The bulk modulus, band gap, formation energy and transverse speed of sound of 10 crystals that contain magnesium were calculated with the unnamed plane-wave code at the PBEsol level and are collected in the table.

```
crystal,bulk modulus (GPa),band gap (eV),formation energy (eV/atom),transverse speed of sound (km/s)
Na4Mg4SbP3 (Cm),25.8,0.1,-0.3970,2.71
MgZn2Te2Se (Cm),47.4,0.9,-0.6084,1.95
MgZnCd2Te2Se2 (P1),47.1,1.0,-0.6122,1.77
Mg2Zn2Te3Se (R3m),43.6,0.6,-0.6262,1.89
MgPb2SeS2 (P-3m1),62.3,0.2,-0.7956,2.13
Mg2ZnCd3O6 (Cm),111.5,0.4,-1.5928,2.22
MgCdO2 (P-4m2),111.5,1.0,-1.8107,2.38
Mg3Zn2O5 (C2/m),168.2,2.7,-2.2096,4.41
Mg2V2O7 (C2/m),110.9,2.5,-2.5916,3.63
MgHfO3 (R3c),165.6,5.1,-3.2093,3.53
```

In most cases a crystal with a higher bulk modulus has a lower formation energy. Not every pair fits. MgZn2Te2Se has a bulk modulus of 47.4 GPa and Mg2Zn2Te3Se one of 43.6 GPa, yet the formation energy of MgZn2Te2Se (-0.6084 eV/atom) is higher than that of Mg2Zn2Te3Se (-0.6262 eV/atom).

As is usual with PBEsol, the calculated band gaps tend to be smaller than measured.